The following table gives the change in volume per atom and distance to the site's neighbours of 11 point defects in crystals that contain phosphorus. Every value in it was calculated with PET-MAD-S 1.6+D3(BJ) in UPET.

```
crystal	crystal structure	defect	change in volume (%)	mean distance to neighbours (Å)
AlGaIn2P4	Cm	25% Si, −2% biaxial strain in the (001) plane	-2.58	2.3036
InP	zinc blende	Ga-doped, cell of 32 atoms	-1.46	2.3860
In4As3P	P-4m2	Ga-doped, cell of 32 atoms	-1.39	2.4428
NbP2	C2/m	Ti-doped, cell of 36 atoms	-0.35	2.5785
TaNbP2	C2	11.1% Ti	-0.32	2.5008
Al3Ga3InP7	Cm	16.7% Ge	-0.01	2.3456
AlGa5P2N4	Cm	12.5% C	0.33	1.9844
TaNbAsP	Pc	12.5% Se	0.57	2.6156
In3CuP2Te2	P-4m2	Ge-doped, cell of 32 atoms	0.65	2.5573
B6AsP5	Cm	20% Si	1.59	2.0312
Al2GaP3	P3m1	Cd-doped, cell of 24 atoms	2.01	2.4820
```

I can make out no clear relation between change in volume per atom and distance to the site's neighbours in this table. Among the 3 crystals that contain niobium, the distance to the site's neighbours averages 2.5650 Å. Among the others it averages 2.3166 Å.